Below are 14 crystals that contain sodium. Their formation energy, elastic constant C13 and elastic constant C12 come from calculations with SevenNet-0, run in SevenNet 0.13.0. The mean atomic mass is not a calculated result. It follows directly from the formula of each crystal.

| crystal | formation energy (eV/atom) | C13 (GPa) | mean atomic mass (u) | C12 (GPa) |
|---|---|---|---|---|
| Na2TaNbO6 (R-3) | -2.563 | 83.77 | 41.58 | 79 |
| NaN3 (R-3m) | -0.176 | 19.88 | 16.25 | 12 |
| K4NaCuSb2 (R-3m) | -0.327 | 7.49 | 60.81 | 16 |
| Na2SeO (P31m) | -0.972 | 15.14 | 35.24 | 20 |
| KNaNb2O6 (R3) | -2.445 | 52.69 | 34.39 | 58 |
| Na6BiP (P-6m2) | -0.323 | 8.48 | 47.24 | 20 |
| NaFeSn (P6_3/mmc) | 0.342 | 26.49 | 65.85 | 28 |
| Na2Hf3Cl8 (R-3m) | -1.506 | 20.78 | 66.54 | 40 |
| NaAg4P2 (R-3m) | -0.020 | 33.40 | 73.77 | 81 |
| Na2CdFeAs2 (P-4m2) | -0.174 | 14.78 | 60.68 | 13 |
| Na2Ag2TeSe (P4/nmm) | -0.596 | 22.44 | 78.05 | 15 |
| NaLaTi2O6 (P4/mmm) | -3.078 | 117.58 | 35.36 | 94 |
| RbNaBeF4 (P6_3) | -3.008 | 14.23 | 27.64 | 20 |
| NaYBi (I4/mmm) | -0.490 | 15.88 | 106.96 | 20 |

On the whole, a higher elastic constant C13 goes with a higher elastic constant C12 in this table. A few crystals may not follow this. Not every pair fits. Compare NaN3 (elastic constant C13 19.88 GPa, elastic constant C12 12 GPa) with Na6BiP (elastic constant C13 8.48 GPa, elastic constant C12 20 GPa). The elastic constant C13 is higher for NaN3, and yet the elastic constant C12 is lower.